# Effective hole mass, volume per atom and formation energy: results for crystals of space group Cm

Calculations with PBEsol in GPAW 26.7.0 gave effective hole mass, volume per atom and formation energy for 10 crystals of space group Cm, as tabulated below. The mean atomic mass needs no calculation. It is fixed by the formula.

```
crystal         mean atomic mass (u)  hole mass (mₑ)  volume per atom (Å³)  formation energy (eV/atom)
Si9Ge                             33            0.21                 20.38                        0.01
Sc3AlInN5                         35            0.58                 10.89                       -1.39
Al3As2P                           44            0.27                 22.11                       -0.48
Ti2SnPb3O9                        65            0.61                 12.83                       -2.06
AlGa4As5                          68            0.10                 23.02                       -0.33
Ca4IBr7                           71            1.49                 32.96                       -2.14
Ge2TeS                            76            0.07                 22.60                       -0.18
Ge5Te3S2                          81            0.07                 23.30                       -0.16
MgZn2Al3Sb3Te3                    82            0.20                 29.32                       -0.31
Mg2ZnHgTe4                       103            0.29                 32.16                       -0.53
```

Volume per atom and mean atomic mass tend to rise together: where volume per atom is larger, mean atomic mass is usually higher. Ca4IBr7 and Ge5Te3S2 do not fit this pattern. Volume per atom is larger for Ca4IBr7 (32.96 Å³ against 23.30 Å³), while its mean atomic mass is lower (71 u against 81 u). Mean volume per atom is 26.84 Å³ for the 4 crystals that contain tellurium and 20.36 Å³ for the rest.